**Table of films with (110) faces that contain sulfur with minimum direct gap and ionisation energy**

I computed minimum direct gap and ionisation energy for 10 films with (110) faces that contain sulfur with HSE06, using VASP. The results are in the table. I relaxed all crystal structures with PBEsol before these calculations.

<table>
<tr><th>crystal</th><th>crystal structure</th><th>film</th><th>minimum direct gap (eV)</th><th>ionisation energy (eV)</th></tr>
<tr><td>Si3SO5(110)</td><td>–</td><td>11 Å, S at the surface</td><td>4.35</td><td>7.887</td></tr>
<tr><td>Ti3Sn3Se2S10(110)</td><td>–</td><td>8 Å, Se at the surface</td><td>1.33</td><td>6.550</td></tr>
<tr><td>CuBS2(110)</td><td>I-42d</td><td>7.0 Å</td><td>2.62</td><td>6.186</td></tr>
<tr><td>HgS(110)</td><td>zinc blende</td><td>14.6 Å</td><td>1.14</td><td>6.022</td></tr>
<tr><td>CdS(110)</td><td>zinc blende</td><td>8.3 Å</td><td>2.74</td><td>6.626</td></tr>
<tr><td>PbS(110)</td><td>rock salt</td><td>18.8 Å</td><td>0.52</td><td>4.475</td></tr>
<tr><td>BaS(110)</td><td>rock salt</td><td>20.2 Å</td><td>2.59</td><td>4.406</td></tr>
<tr><td>AlAgS2(110)</td><td>I-42d</td><td>6.0 Å</td><td>2.84</td><td>6.798</td></tr>
<tr><td>SnS(110)</td><td>rock salt</td><td>8.1 Å</td><td>1.31</td><td>4.919</td></tr>
<tr><td>Th5Si5S4O16(110)</td><td>–</td><td>13 Å, S at the surface</td><td>3.28</td><td>6.514</td></tr>
</table>

The minimum direct gap and the ionisation energy tend to rise together in this table. One exception: BaS(110) has a larger minimum direct gap than HgS(110), 2.59 eV against 1.14 eV, but its ionisation energy is lower, 4.406 eV against 6.022 eV. CuBS2(110) and BaS(110) have nearly the same minimum direct gap, 2.62 eV and 2.59 eV, but clearly different ionisation energies: 6.186 eV and 4.406 eV. Si3SO5(110) has the largest minimum direct gap in the table, 4.35 eV. PbS(110) has the smallest, 0.52 eV.